We calculate the longitudinal speeds of sound of 15 crystals that contain germanium with GFN1-xTB, using tblite 0.8.0, and collect the results in the table below. The mean atomic mass is not a result of the calculations. It follows directly from the formula.

| crystal | structure | longitudinal speed of sound (km/s) | mean atomic mass (u) |
|---|---|---|---|
| SiGe4Sn | P3m1 | 4.67 | 72.9 |
| GeC | P6_3mc | 7.34 | 42.3 |
| GeSnC14 | Amm2 | 11.65 | 22.5 |
| SiGe | P-6m2 | 5.90 | 50.4 |
| TaSi3Ge4 | Amm2 | 4.49 | 69.5 |
| SiGe | R-3m | 5.97 | 50.4 |
| Si3Ge2SnC2 | Cmm2 | 6.25 | 46.5 |
| Si21Ge2Sn | Cmm2 | 6.92 | 35.6 |
| Si3Ge3SnC | Pmm2 | 5.54 | 54.1 |
| Ge4Sn | I-4m2 | 4.47 | 81.8 |
| Ge5Sn2C | P3m1 | 4.06 | 76.6 |
| SiGe | P3m1 | 5.95 | 50.4 |
| Ge5Sn2C | R3m | 4.26 | 76.6 |
| Ge7C | P-43m | 5.11 | 65.1 |
| GeSn | P3m1 | 3.67 | 95.7 |

Sort the table by mean atomic mass, and the longitudinal speed of sound mostly decreases along it. Compare Ge4Sn and Ge5Sn2C (P3m1): the mean atomic mass is 81.8 u for Ge4Sn and 76.6 u for Ge5Sn2C (P3m1), while the longitudinal speed of sound is 4.47 km/s and 4.06 km/s. So Ge4Sn has the higher mean atomic mass but a higher longitudinal speed of sound. The longitudinal speed of sound ranges from 3.67 km/s for GeSn up to 11.65 km/s for GeSnC14.